### Computed surface energy, work function and density of states near the Fermi level for films that contain vanadium

The values below are calculated with PBEsol in VASP 6.6.1 and cover the surface energy, work function and density of states near the Fermi level of 15 films that contain vanadium.

| crystal | crystal structure | film | surface energy (J/m²) | work function (eV) | DOS within 0.2 eV of the Fermi level (states/eV per atom) |
|---|---|---|---|---|---|
| V2Te2S(11-20) | P-6m2 | 3.8 Å | 0.78 | 5.07 | 0.9 |
| HfTi2V2N5(001) | Immm | 7.5 Å | 2.85 | 3.23 | 0.7 |
| VPt3(111) | Cu3Au type | 4.5 Å | 1.90 | 5.55 | 1.0 |
| Li2VMoO4(010) | C2/m | 4.1 Å | 1.62 | 3.09 | 0.2 |
| VPd3(100) | I4/mmm | 7.6 Å | 2.22 | 4.83 | 1.0 |
| Ta4VC5(010) | Immm | 4.4 Å | 1.90 | 3.45 | 0.4 |
| ZrVNi4(100) | C2/m | 7.8 Å | 2.38 | 4.84 | 1.0 |
| Ta2VC3(110) | I4/mmm | 6.5 Å | 1.71 | 3.72 | 0.5 |
| TaVP2(100) | Imm2 | 4.8 Å | 3.02 | 4.69 | 1.1 |
| VRuO4(010) | P2_1/c | 9.5 Å | 0.98 | 5.44 | 0.6 |
| LiVO2(11-20) | R-3m | 5.5 Å | 1.30 | 3.39 | 0.1 |
| Ti5VN6(100) | C2/m | 18.8 Å | 1.30 | 3.05 | 0.5 |
| TaVN2(100) | Imm2 | 5.7 Å | 3.39 | 4.28 | 0.8 |
| NbVS4(100) | Cmmm | 8.2 Å | 0.45 | 5.27 | 0.9 |
| VGe2(0001) | P6_222 | 4.4 Å | 1.68 | 4.38 | 0.9 |

VPt3(111) has the largest work function in the table (5.55 eV), and Ti5VN6(100) has the smallest work function (3.05 eV). In most cases, the crystal with the higher density of states near the Fermi level also has the larger work function. The tendency does not hold for TaVP2(100) and VRuO4(010). With a density of states near the Fermi level of 1.1 states/eV per atom, TaVP2(100) exceeds VRuO4(010) (0.6 states/eV per atom) in this respect, but its work function of 4.69 eV is smaller than that of VRuO4(010), which is 5.44 eV. For the 3 crystals that contain nitrogen, we find a mean work function of 3.52 eV. The remaining crystals average 4.48 eV.